Calculated values of volume per atom, band gap and density: crystals that contain arsenic

The following values of volume per atom, band gap and density for 9 crystals that contain arsenic are calculated, not measured. The calculations used PBE as implemented in GPAW.

| crystal | structure | volume per atom (Å³) | band gap (eV) | density (g/cm³) |
|---|---|---|---|---|
| Al3AsP2 | Cc | 21.8 | 1.545 | 2.770 |
| Al7GaAs8 | P-4m2 | 23.6 | 1.432 | 3.767 |
| Al2GaAs2P | P3m1 | 22.8 | 1.220 | 3.699 |
| K4Na4SiGe3As8 | C2 | 28.9 | 0.740 | 3.147 |
| AlGaIn2As4 | Fmm2 | 26.4 | 0.147 | 4.924 |
| In4As3P | Cm | 28.6 | 0.000 | 5.191 |
| BaNiCuAs2 | I-4m2 | 20.8 | 0.000 | 6.545 |
| Mg3Cu3As4 | P-43m | 20.5 | 0.000 | 4.573 |
| CdAs | wurtzite | 27.3 | 0.000 | 5.689 |

The band gap and the density tend to move in opposite directions across the table. Al7GaAs8 and K4Na4SiGe3As8 run against this trend. The density of Al7GaAs8 is higher (3.767 g/cm³ versus 3.147 g/cm³), while its band gap is larger (1.432 eV versus 0.740 eV).